**Crystals of space group Pm: mean nearest-neighbour distance, formation energy and density**

The mean nearest-neighbour distance, formation energy and density given here for 10 crystals of space group Pm are computed values. They come from PBE+D3(BJ) calculations carried out with VASP. Unlike the other columns, the mean atomic mass is not computed. It is fixed by the composition.

<table>
<tr><th>crystal</th><th>mean nearest-neighbour distance (Å)</th><th>mean atomic mass (u)</th><th>formation energy (eV/atom)</th><th>density (g/cm³)</th></tr>
<tr><td>Bi3SbTe4Se2</td><td>2.99</td><td>141.70</td><td>−0.251</td><td>7.52</td></tr>
<tr><td>Bi4SbAs3Te6Se6</td><td>2.89</td><td>121.09</td><td>−0.213</td><td>7.16</td></tr>
<tr><td>WMo3Te7S</td><td>2.67</td><td>116.41</td><td>−0.255</td><td>8.20</td></tr>
<tr><td>HfPdTe2Se2</td><td>2.63</td><td>116.34</td><td>−0.623</td><td>8.07</td></tr>
<tr><td>Sb2P2Te3Se3</td><td>2.59</td><td>92.52</td><td>0.001</td><td>5.78</td></tr>
<tr><td>Mg2PbIBr5</td><td>2.82</td><td>86.91</td><td>−1.431</td><td>4.74</td></tr>
<tr><td>W3SnSe2S6</td><td>2.45</td><td>85.04</td><td>−0.534</td><td>7.28</td></tr>
<tr><td>WMo3TeS7</td><td>2.43</td><td>68.64</td><td>−0.747</td><td>6.16</td></tr>
<tr><td>Ru2Br3Cl3</td><td>2.41</td><td>68.53</td><td>−0.570</td><td>4.68</td></tr>
<tr><td>Zr2WMoS8</td><td>2.44</td><td>59.89</td><td>−1.119</td><td>5.25</td></tr>
</table>

The mean nearest-neighbour distance of Bi3SbTe4Se2 is the largest in this set, at 2.99 Å. At the other end, Ru2Br3Cl3 has a mean nearest-neighbour distance of 2.41 Å. In this table, mean nearest-neighbour distance and mean atomic mass mostly rise together. A few crystals may depart from this. Compare Mg2PbIBr5 with HfPdTe2Se2. The mean nearest-neighbour distance is 2.82 Å for Mg2PbIBr5 and 2.63 Å for HfPdTe2Se2. The mean atomic mass, however, is 86.91 u for Mg2PbIBr5 and 116.34 u for HfPdTe2Se2, so that of Mg2PbIBr5 is lower.